Calculated band gaps of crystals that contain nitrogen

For 15 crystals that contain nitrogen, the band gaps have been calculated with PBE0@PBE, using GPAW. The results are collected in the table below. All calculations start from structures that had previously been relaxed with PBE. Unlike the other columns, the mean atomic mass was not calculated but derived from the formula.

| crystal | band gap (eV) | mean atomic mass (u) |
|---|---|---|
| LuYGaN3 (Imm2) | 2.90 | 62.6 |
| Y2InN3 (C2/m) | 3.32 | 55.8 |
| Al2Ga2As3N (Cm) | 1.73 | 54.0 |
| GaInN2 (P3m1) | 1.65 | 53.1 |
| InAlN2 (Pmc2_1) | 2.99 | 42.5 |
| Ge3N4 (I-43d) | 3.70 | 39.1 |
| AlGa5N6 (R3) | 4.00 | 38.3 |
| Al2GaInN4 (P-4m2) | 3.43 | 36.8 |
| Si2Ge3SnN8 (Pm) | 4.13 | 36.1 |
| Si5PbN8 (R-3m) | 2.75 | 32.8 |
| GaBPN (P3m1) | 1.91 | 31.4 |
| Al5Ga2InN8 (P-42m) | 4.22 | 31.3 |
| GaAlN2 (Pmn2_1) | 4.69 | 31.2 |
| Al3PN2 (Cmc2_1) | 4.13 | 23.3 |
| Li16Sb2N8O (R-3) | 4.25 | 17.9 |

- Among all entries, the band gap is largest for GaAlN2, with 4.69 eV, and smallest for GaInN2, with 1.65 eV.
- Where the band gap is larger, the mean atomic mass is usually lower.
- One departure from the trend concerns Ge3N4 and GaBPN. With a band gap of 3.70 eV, Ge3N4 lies above GaBPN at 1.91 eV, but its mean atomic mass, 39.1 u, is higher than that of GaBPN, 31.4 u.